The data set covers 8 crystals of space group Cmcm. Their formation energy and mean nearest-neighbour distance are computed values, from PET-OMat-S calculations run in UPET.

\begin{tabular}{lrr}
\hline
crystal & formation energy (eV/atom) & mean nearest-neighbour distance (Å) \\
\hline
HgPdSi2 & 0.01 & 2.57 \\
LaCoGe2 & -0.68 & 2.57 \\
LaTiGe2 & -0.69 & 2.74 \\
CrB & -0.53 & 1.97 \\
NaHg & -0.26 & 3.17 \\
Fe2Ni & 0.01 & 2.48 \\
TiNi & -0.40 & 2.55 \\
K2NiAs2 & -0.39 & 2.77 \\
\hline
\end{tabular}

Sorting by formation energy does not bring the values of mean nearest-neighbour distance into any recognisable order.